Calculated minimum direct gap, ionisation energy, surface energy and electron affinity for films that contain arsenic

We calculated the minimum direct gap, ionisation energy, surface energy and electron affinity of 19 films that contain arsenic with r2SCAN, using GPAW, and collect the values below.

\begin{tabular}{lrrrrrr}
\hline
crystal & crystal structure & film & minimum direct gap (eV) & ionisation energy (eV) & surface energy (J/m²) & electron affinity (eV) \\
\hline
PdAs2O6(11-20) & P-31m & 4.9 Å & 2.011 & 7.6 & 0.508 & 5.596 \\
Al4SbAs3(010) & Cm & 6.2 Å & 0.516 & 5.5 & 0.811 & 4.961 \\
Ga3Sb2As(100) & I-4m2 & 6.3 Å & 0.541 & 4.9 & 0.624 & 4.613 \\
AlIn2As3(100) & I-4m2 & 6.3 Å & 1.086 & 5.2 & 0.705 & 4.610 \\
ZnSnAsP(010) & Cc & 8.1 Å & 1.236 & 5.3 & 0.727 & 4.428 \\
AlGaBAs3(11-20) & P3m1 & 9.6 Å & 1.125 & 5.2 & 0.578 & 4.337 \\
Al2GaSb2As(010) & Imm2 & 19.1 Å & 1.004 & 5.0 & 0.675 & 4.240 \\
Al3Sb2As(010) & Imm2 & 12.7 Å & 1.407 & 5.2 & 0.654 & 4.175 \\
BaRu2As2(101) & I4/mmm & 3.9 Å & 0.221 & 4.3 & 1.279 & 4.121 \\
AlTlAsP(11-20) & P3m1 & 8.2 Å & 1.312 & 5.4 & 0.447 & 4.118 \\
InAs(11-20) & wurtzite & 10.7 Å & 1.142 & 5.2 & 0.512 & 4.111 \\
Ga2InAs3(010) & Imm2 & 12.5 Å & 1.145 & 5.2 & 0.678 & 4.107 \\
AlGaSbAs(11-20) & P3m1 & 8.4 Å & 1.741 & 5.3 & 0.560 & 3.929 \\
Al2B3As5(100) & C2 & 8.2 Å & 0.885 & 4.8 & 1.525 & 3.904 \\
Al2GaSbAs2(100) & I-4m2 & 4.2 Å & 1.507 & 5.3 & 0.581 & 3.793 \\
GaInAs2(11-20) & P3m1 & 4.1 Å & 2.043 & 5.7 & 0.452 & 3.648 \\
KAsF6(11-20) & R-3 & 3.7 Å & 6.844 & 9.9 & 0.117 & 3.033 \\
CaBe2As2(11-20) & P-3m1 & 7.7 Å & 2.217 & 4.3 & 0.706 & 2.550 \\
Tl3AsSe2S(010) & Cm & 4.8 Å & 2.250 & 4.7 & 0.229 & 2.489 \\
\hline
\end{tabular}

- As the surface energy grows, the minimum direct gap tends to fall, though not in every case.
- An exception appears between CaBe2As2(11-20) (surface energy 0.706 J/m², minimum direct gap 2.217 eV) and InAs(11-20) (surface energy 0.512 J/m², minimum direct gap 1.142 eV). The surface energy is higher for CaBe2As2(11-20), but its minimum direct gap is larger.
- At the top of the surface energy range stands Al2B3As5(100) with 1.525 J/m². At the bottom stands KAsF6(11-20) with 0.117 J/m².